Table of volume per atom, density of states near the Fermi level and density for crystals that contain lead

Below are the volume per atom, density of states near the Fermi level and density of 11 crystals that contain lead. They were calculated with GFN1-xTB. The program was tblite. Unlike the other columns, the mean atomic mass does not come from the calculations. It is read off the formula.

| crystal | volume per atom (Å³) | mean atomic mass (u) | DOS within 0.2 eV of the Fermi level (states/eV per atom) | density (g/cm³) |
|---|---|---|---|---|
| Ge7Pb (P3m1) | 26.2 | 89.5 | 0.112 | 5.7 |
| Ge7Pb (Pmm2) | 26.1 | 89.5 | 0.051 | 5.7 |
| Ge7Pb (I-42m) | 26.1 | 89.5 | 0.038 | 5.7 |
| Ge9Pb (Cm) | 25.7 | 86.1 | 0.043 | 5.6 |
| Si3Ge4Pb (P3m1) | 25.1 | 72.7 | 0.133 | 4.8 |
| Si5Ge2Pb (R3m) | 24.7 | 61.6 | 0.209 | 4.1 |
| Si6GePb (P3m1) | 24.4 | 56.0 | 0.220 | 3.8 |
| Si3Ge3PbC (P3m1) | 21.6 | 65.2 | 0.113 | 5.0 |
| Si3Ge3PbC (R3m) | 21.2 | 65.2 | 0.221 | 5.1 |
| Si3Ge2PbC2 (Cm) | 18.6 | 57.6 | 0.164 | 5.1 |
| Si4Ge2PbC3 (I-4m2) | 16.3 | 50.1 | 0.066 | 5.1 |

Crystals with a higher density mostly have a lower density of states near the Fermi level. Si3Ge3PbC (R3m) and Si3Ge4Pb form an exception. Si3Ge3PbC (R3m) has the higher density of the two, with 5.1 g/cm³ against 4.8 g/cm³. Its density of states near the Fermi level, however, is higher, with 0.221 states/eV per atom against 0.133 states/eV per atom. Consider the 7 crystals that contain silicon. Their density of states near the Fermi level has a mean of 0.161 states/eV per atom. The other crystals have a mean density of states near the Fermi level of 0.061 states/eV per atom.